## Table of electron affinity, minimum direct gap and ionisation energy for films that contain barium

Here you find 14 films that contain barium with their electron affinity, minimum direct gap and ionisation energy, each calculated with HSE06 in VASP 6.6.1. You start from structures that were already relaxed with PBE.

\begin{tabular}{lrrrrr}
\hline
crystal & crystal structure & film & electron affinity (eV) & minimum direct gap (eV) & ionisation energy (eV) \\
\hline
BaF2(111) & fluorite & 14.5 Å & 1.0 & 7.783 & 8.741 \\
BaHCl(100) & P4/nmm & 11.1 Å & 1.1 & 4.573 & 5.503 \\
Ba2LaNbO6(010) & C2/m & 12.3 Å & 2.2 & 3.647 & 5.887 \\
Ba2TiO4(001) & I4/mmm & 6.7 Å & 1.0 & 3.225 & 4.192 \\
Ba2S3(110) & I4\_1md & 4.3 Å & 2.1 & 2.790 & 4.885 \\
Ba2ScTaS6(11-20) & R-3 & 7.1 Å & 4.2 & 2.370 & 6.527 \\
Ba2Te3(110) & I4\_1md & 4.7 Å & 2.8 & 2.051 & 4.767 \\
BaS(110) & rock salt & 6.8 Å & 2.0 & 2.003 & 4.010 \\
BaTe(110) & rock salt & 7.5 Å & 2.5 & 1.572 & 4.041 \\
BaCd2As2(10-11) & P-3m1 & 7.1 Å & 2.6 & 1.388 & 4.036 \\
BaCd2TeC(11-20) & P3m1 & 8.8 Å & 3.0 & 1.200 & 4.191 \\
Ba3Zn2As4(010) & C2/m & 9.0 Å & 2.7 & 0.753 & 3.238 \\
BaCaMg4N4(110) & – & 11 Å, Ca at the surface & 3.2 & 0.637 & 3.842 \\
BaSrMg4N4(110) & – & 11 Å, Sr at the surface & 3.0 & 0.485 & 3.459 \\
\hline
\end{tabular}

You can see a tendency for the minimum direct gap to be smaller where the electron affinity is larger. Ba2ScTaS6(11-20) and Ba3Zn2As4(010) go against the tendency. The electron affinity of Ba2ScTaS6(11-20) is larger (4.2 eV, compared with 2.7 eV), and still its minimum direct gap is larger: 2.370 eV compared with 0.753 eV.